## Crystals that contain oxygen: volume per atom and net spin moment per atom

Below are volume per atom and net spin moment per atom for 10 crystals that contain oxygen. The values were computed with PBE, using VASP 6.6.1. PBE usually gives volumes slightly larger than measured, and so densities slightly too low.

```
crystal             volume per atom (Å³)  net moment per atom (μB)
Na2FeO4 (Cmcm)                     14.23                       0.3
CrAgO2 (C2/m)                      12.15                       0.0
EuCuO2 (R-3m)                      16.86                       1.5
Co2SiO4 (spinel)                    9.69                       0.9
MnCuPb2O4 (P4/mmm)                 15.02                       0.0
NaCrO2 (C2/m)                      10.41                       0.0
V3WO8 (Pmmm)                       10.46                       0.3
Sr3Ru2SnO9 (Cmmm)                  12.99                       0.3
HfTiWMoO8 (Pmmm)                   11.71                       0.2
TaNbV2O8 (Imm2)                    11.19                       0.3
```

For these crystals, net spin moment per atom and volume per atom are not related in any evident way.